**Crystals of three elements: volume per atom and minimum direct gap**

The volume per atom and minimum direct gap below are computed values. We got them with PBEsol in Quantum ESPRESSO, for 13 crystals of three elements.

```
crystal,structure,volume per atom (Å³),minimum direct gap (eV)
RbSrI3,Pnma,43.2,3.55
ZnBeTe2,P-4m2,24.9,1.93
Al3InP4,Amm2,21.6,1.37
Y3C2I,P-3m1,20.2,0.20
BaSrO2,P4/mmm,19.0,2.08
La3YO6,Cm,15.3,3.93
Li3Cl2F,I4/mmm,14.2,6.18
ZnSnO3,I4/mcm,11.8,0.61
Al7GaN8,Pmm2,10.6,3.14
TeSO6,R-3,9.6,1.38
HfTi2O6,P-3m1,9.6,1.77
Li8SiO6,P6_3cm,8.9,4.61
Li3TaO4,I4/mmm,8.9,1.64
```

Mean volume per atom: 11.9 Å³ for the 7 crystals that contain oxygen, 22.4 Å³ for the others. The minimum direct gap doesn't tell you much about the volume per atom here. They aren't related in any clear way.